**Films with (110) faces: computed surface energy and mean nearest-neighbour distance**

The table lists surface energy and mean nearest-neighbour distance for 8 films with (110) faces, calculated at the PET-OMat-S level with UPET.

```
crystal       crystal structure    film  surface energy (J/m²)  mean nearest-neighbour distance (Å)
HgTe(110)           zinc blende  11.8 Å                   0.10                                2.837
GaAlAs2(110)             P4/mmm  10.7 Å                   0.30                                2.588
AlSb(110)           zinc blende   6.6 Å                   0.56                                2.687
AgAu(110)                P4/mmm   8.2 Å                   0.84                                2.889
Zn2NiPt(110)               Pmmm   8.6 Å                   1.28                                2.556
Al2CoAg(110)             P4/mmm   6.0 Å                   1.35                                2.535
AlNi(110)             CsCl type  22.3 Å                   1.57                                2.482
Fe4Ni(110)                 I4/m   9.0 Å                   2.55                                2.429
```

The surface energy tends to run against the mean nearest-neighbour distance: a larger mean nearest-neighbour distance usually comes with a lower surface energy. The tendency does not hold for AgAu(110) and GaAlAs2(110). With a larger mean nearest-neighbour distance (2.889 Å against 2.588 Å), AgAu(110) still has a higher surface energy (0.84 J/m² against 0.30 J/m²).